Here are 8 crystals of two elements. The columns show longitudinal speed of sound and Young's modulus. These are calculated values. The method is EAM, and the program is LAMMPS 22 Jul 2025. The atomic mass values are not results of the calculations. They follow from the composition in the formula.

```
crystal          longitudinal speed of sound (km/s)  Young's modulus (GPa)  mean atomic mass (u)
CoAu4 (I4/m)                                  3.567                 102.14                169.36
Ag2Mo (Immm)                                  4.050                  91.91                103.90
Ti3Ag5 (Amm2)                                 4.412                  89.10                 85.37
Pd5Pt3 (I4/mmm)                               4.641                 174.82                139.67
Fe3Pd (C2/m)                                  4.742                 121.17                 68.49
Co3Cu (C2/m)                                  5.303                 165.48                 60.09
Ti3Mo2 (R-3m)                                 5.953                 175.40                 67.10
WMo3 (Fm-3m)                                  6.188                 344.95                117.92
```

Among these crystals, WMo3 has the highest Young's modulus. Ti3Ag5 has the lowest one. The Young's modulus and the longitudinal speed of sound tend to rise together. A higher Young's modulus usually comes with a higher longitudinal speed of sound. Some crystals may not follow.

An exception is CoAu4 compared with Ti3Ag5. Its Young's modulus is higher: 102.14 GPa versus 89.10 GPa. Its longitudinal speed of sound is lower: 3.567 km/s versus 4.412 km/s. Consider the crystals that contain molybdenum. There are 3 of them. On average their Young's modulus is 204.09 GPa, against 130.54 GPa for the others.